### Calculated density, band gap and formation energy of crystals that contain bismuth

For this report I calculated the density, band gap and formation energy of 12 crystals that contain bismuth, using PBE+D3(BJ) in Quantum ESPRESSO, and the results are gathered in the table below.

| crystal | structure | density (g/cm³) | band gap (eV) | formation energy (eV/atom) |
|---|---|---|---|---|
| BiSb3Te5Se | R3m | 6.94 | 0.000 | -0.178 |
| Bi2Se | P-3m1 | 9.13 | 0.000 | -0.177 |
| InBiO2 | P4mm | 8.18 | 0.000 | -1.091 |
| Mg3Bi2 | P-3m1 | 6.01 | 0.000 | -0.214 |
| BiI | CsCl type | 8.85 | 0.000 | -0.040 |
| Bi3Sb3Te6SeS2 | Cm | 7.04 | 0.165 | -0.259 |
| BiAsTeSe2 | R3m | 7.11 | 0.404 | -0.159 |
| CuBiCl4 | C2/m | 4.54 | 0.654 | -0.790 |
| AuBiCl4 | C2/m | 5.26 | 1.080 | -0.663 |
| Bi3SbBr4O4 | I4mm | 7.56 | 1.675 | -1.247 |
| NaBiCl4 | C2/m | 3.68 | 2.711 | -1.382 |
| BiCl3 | P-3 | 3.90 | 3.264 | -1.094 |

Looking at the density, the two ends of the range are Bi2Se at 9.13 g/cm³ and NaBiCl4 at 3.68 g/cm³. On the whole, crystals with a higher density have a smaller band gap, although the pattern is not perfect. Bi3SbBr4O4 and Mg3Bi2 are a case where the tendency fails, since Bi3SbBr4O4 has the higher density (7.56 g/cm³ compared with 6.01 g/cm³) but a band gap that is larger (1.675 eV compared with 0.000 eV). Taking the 4 crystals that contain chlorine on their own gives a mean density of 4.34 g/cm³, while the rest of the table averages 7.60 g/cm³.